This brief covers 10 crystals of space group R-3m that contain oxygen. Their minimum optical phonon frequency and mean nearest-neighbour distance were calculated with SevenNet-l3i5, run in SevenNet.

| crystal | min. optical phonon at Γ (cm⁻¹) | mean nearest-neighbour distance (Å) |
|---|---|---|
| Li2Pd3TeO8 | -226.22 | 1.99 |
| Li2Pd3SeO8 | -225.94 | 1.94 |
| Hf2Ti3O10 | -130.68 | 2.08 |
| ZnCuO2 | -109.93 | 2.15 |
| Mg4Hg3O7 | -76.52 | 2.24 |
| Mg4Cd3O7 | 55.27 | 2.23 |
| Mg4Zn3O7 | 67.35 | 2.14 |
| CrAuO2 | 104.13 | 2.05 |
| CuCrO2 | 125.66 | 1.90 |
| Mg2Sc3AlO8 | 127.07 | 2.01 |

Of all the entries, Mg2Sc3AlO8 has the highest minimum optical phonon frequency, at 127.07 cm⁻¹. The lowest minimum optical phonon frequency, -226.22 cm⁻¹, is found for Li2Pd3TeO8. Sorting by minimum optical phonon frequency does not bring the mean nearest-neighbour distance into any clear order. With one element replaced by the next one down its group each time, the minimum optical phonon frequency falls throughout: Mg4Zn3O7 67.35 cm⁻¹, Mg4Cd3O7 55.27 cm⁻¹, Mg4Hg3O7 -76.52 cm⁻¹. Any negative phonon frequency below represents an imaginary mode. A structure with such a mode is not stable in its present form.